Calculated minimum direct gap and ionisation energy across films that contain oxygen

The table below lists the minimum direct gap and ionisation energy of 9 films that contain oxygen, all calculated with PBE in the unnamed plane-wave code.

| crystal | crystal structure | film | minimum direct gap (eV) | ionisation energy (eV) |
|---|---|---|---|---|
| MgGeO3(0001) | R-3 | 13.9 Å | 3.7 | 5.77 |
| Li2GeO3(100) | Cmc2_1 | 9.7 Å | 3.7 | 6.23 |
| KSbO3(11-20) | R-3 | 5.5 Å | 2.4 | 6.09 |
| ScAl2InO6(010) | P2_1/c | 5.1 Å | 2.2 | 6.12 |
| Ta2O5(010) | Pmmn | 19.7 Å | 2.0 | 5.61 |
| MgZn2O3(010) | – | 15 Å, Zn at the surface | 1.6 | 6.09 |
| SiO2(110) | C222_1 | 13.2 Å | 1.6 | 6.51 |
| SnO2(0001) | P3_121 | 6.4 Å | 1.5 | 8.02 |
| In2MoO6(001) | P4_2/mnm | 9.6 Å | 1.4 | 4.84 |

The highest ionisation energy in the table belongs to SnO2(0001) (8.02 eV). The lowest ionisation energy belongs to In2MoO6(001) (4.84 eV). There is no obvious link between minimum direct gap and ionisation energy among these crystals.